The table lists the surface energy, density of states near the Fermi level and work function of 15 films with (11-20) faces that contain tellurium. All values were calculated with PBE in Quantum ESPRESSO.

```json
[
  {"crystal": "PtTe(11-20)", "crystal structure": "R-3m", "film": "5.9 Å", "surface energy (J/m²)": 0.9, "DOS within 0.2 eV of the Fermi level (states/eV per atom)": 0.623, "work function (eV)": 4.6},
  {"crystal": "PtTeSe(11-20)", "crystal structure": "P3m1", "film": "9.8 Å", "surface energy (J/m²)": 0.7, "DOS within 0.2 eV of the Fermi level (states/eV per atom)": 0.383, "work function (eV)": 5.0},
  {"crystal": "YTe(11-20)", "crystal structure": "NiAs type", "film": "6.4 Å", "surface energy (J/m²)": 0.7, "DOS within 0.2 eV of the Fermi level (states/eV per atom)": 0.817, "work function (eV)": 3.0},
  {"crystal": "PdPtTe2(11-20)", "crystal structure": "R3m", "film": "8.0 Å", "surface energy (J/m²)": 0.6, "DOS within 0.2 eV of the Fermi level (states/eV per atom)": 0.616, "work function (eV)": 4.8},
  {"crystal": "Sc2Te2Se(11-20)", "crystal structure": "P-6m2", "film": "6.5 Å", "surface energy (J/m²)": 0.6, "DOS within 0.2 eV of the Fermi level (states/eV per atom)": 0.379, "work function (eV)": 4.1},
  {"crystal": "AlCuTe2(11-20)", "crystal structure": "R-3m", "film": "6.0 Å", "surface energy (J/m²)": 0.5, "DOS within 0.2 eV of the Fermi level (states/eV per atom)": 0.408, "work function (eV)": 4.5},
  {"crystal": "CrNiTe2(11-20)", "crystal structure": "P-3m1", "film": "8.0 Å", "surface energy (J/m²)": 0.5, "DOS within 0.2 eV of the Fermi level (states/eV per atom)": 0.769, "work function (eV)": 4.6},
  {"crystal": "Pd2TeSe(11-20)", "crystal structure": "P-6m2", "film": "8.1 Å", "surface energy (J/m²)": 0.4, "DOS within 0.2 eV of the Fermi level (states/eV per atom)": 0.568, "work function (eV)": 4.9},
  {"crystal": "Fe2TeSe(11-20)", "crystal structure": "P-6m2", "film": "8.0 Å", "surface energy (J/m²)": 0.4, "DOS within 0.2 eV of the Fermi level (states/eV per atom)": 1.335, "work function (eV)": 5.0},
  {"crystal": "NiPdTeSe(11-20)", "crystal structure": "P3m1", "film": "7.9 Å", "surface energy (J/m²)": 0.4, "DOS within 0.2 eV of the Fermi level (states/eV per atom)": 0.612, "work function (eV)": 4.8},
  {"crystal": "Mn2TeS(11-20)", "crystal structure": "R3m", "film": "6.3 Å", "surface energy (J/m²)": 0.3, "DOS within 0.2 eV of the Fermi level (states/eV per atom)": 0.443, "work function (eV)": 5.0},
  {"crystal": "MnCdTe2(11-20)", "crystal structure": "P-3m1", "film": "6.4 Å", "surface energy (J/m²)": 0.3, "DOS within 0.2 eV of the Fermi level (states/eV per atom)": 0.329, "work function (eV)": 4.9},
  {"crystal": "MnCrTe2(11-20)", "crystal structure": "R3m", "film": "8.9 Å", "surface energy (J/m²)": 0.3, "DOS within 0.2 eV of the Fermi level (states/eV per atom)": 0.636, "work function (eV)": 4.8},
  {"crystal": "Au2Ge2Te5(11-20)", "crystal structure": "P-3m1", "film": "8.4 Å", "surface energy (J/m²)": 0.3, "DOS within 0.2 eV of the Fermi level (states/eV per atom)": 0.429, "work function (eV)": 4.7},
  {"crystal": "Na6SiTe(11-20)", "crystal structure": "P-6m2", "film": "13.3 Å", "surface energy (J/m²)": 0.2, "DOS within 0.2 eV of the Fermi level (states/eV per atom)": 0.335, "work function (eV)": 2.8}
]
```

No consistent relation between the surface energy and the work function appears in this set.